### Density, bulk modulus and shear modulus of crystals that contain nickel

Calculations with SevenNet-0 in SevenNet give the density, bulk modulus and shear modulus of the 10 crystals that contain nickel listed here. Mean atomic masses are given for reference. They follow from the chemical formulas and are not results of the calculations.

| crystal | structure | density (g/cm³) | mean atomic mass (u) | bulk modulus (GPa) | shear modulus (GPa) |
|---|---|---|---|---|---|
| YTiCoNi | Pmc2_1 | 6.28 | 63.6 | 109.5 | 20.1 |
| MnFe2Ni | Pmmm | 7.92 | 56.3 | 149.3 | 54.8 |
| Fe2NiCu | R-3m | 8.64 | 58.5 | 156.9 | 62.8 |
| Ti3Co2NiGe3 | Amm2 | 7.18 | 59.8 | 158.8 | 46.0 |
| ZrNiRuSi2 | I-4m2 | 6.88 | 61.4 | 171.3 | 42.2 |
| ZnAl3FeNi3 | P4mm | 6.57 | 47.3 | 174.0 | 50.1 |
| MnFe2CoNi8 | C2/m | 8.65 | 57.9 | 174.4 | 57.1 |
| MnCoNi6 | P4/mmm | 8.77 | 58.3 | 183.7 | 64.6 |
| Co3NiIr2 | C2/m | 14.11 | 103.3 | 234.4 | 69.8 |
| CoNi2W | Pmmm | 12.39 | 90.0 | 265.6 | 77.6 |

On the whole, the density and the shear modulus rise together: where the density is higher, the shear modulus is mostly higher too. The trend does not hold everywhere. Compared with ZnAl3FeNi3, Ti3Co2NiGe3 has a higher density (7.18 g/cm³ against 6.57 g/cm³), but its shear modulus is lower (46.0 GPa against 50.1 GPa).